### Results for films that contain silicon: density of states near the Fermi level and work function

We report the density of states near the Fermi level and work function of 17 films that contain silicon. All values were computed with PBEsol in CP2K. Before computing these properties, we relaxed each structure with r2SCAN.

| crystal | crystal structure | film | DOS within 0.2 eV of the Fermi level (states/eV per atom) | work function (eV) |
|---|---|---|---|---|
| Hf2TaSi2(100) | P4/mbm | 6.8 Å | 0.9 | 4.078 |
| Ti2NiIrSi2(100) | Pmn2_1 | 7.4 Å | 0.8 | 4.601 |
| Ti2CoNi2Si4(11-20) | P3m1 | 3.8 Å | 0.8 | 4.220 |
| NiIrSi2(100) | Pmn2_1 | 3.4 Å | 0.7 | 4.610 |
| NiRuSiGe(100) | P2_1 | 4.6 Å | 0.7 | 4.551 |
| CoPtSiGe(100) | Pmn2_1 | 5.2 Å | 0.6 | 4.845 |
| TiTaSi2Ge2(110) | F222 | 6.3 Å | 0.5 | 4.772 |
| Hf2Ni3Si4(110) | Cmce | 7.2 Å | 0.5 | 4.598 |
| WSi2(110) | I4/mmm | 9.1 Å | 0.5 | 4.450 |
| CoNiSi4(100) | Pmmn | 3.8 Å | 0.4 | 4.703 |
| NiPdSiGe(100) | Pmn2_1 | 8.3 Å | 0.4 | 4.694 |
| NiSi(100) | Pmmn | 8.8 Å | 0.4 | 4.957 |
| Ti3MoSi2C6(100) | C2 | 4.8 Å | 0.3 | 4.309 |
| TaSi2(11-20) | P6_222 | 8.7 Å | 0.3 | 4.437 |
| CoPtSi2(010) | Pmc2_1 | 17.7 Å | 0.3 | 4.809 |
| PdRuSiGe(100) | P2_1 | 14.4 Å | 0.3 | 4.418 |
| NbSi3C4(11-20) | R3m | 7.8 Å | 0.2 | 4.371 |

Knowing the work function of a crystal here does not indicate its density of states near the Fermi level in any clear way.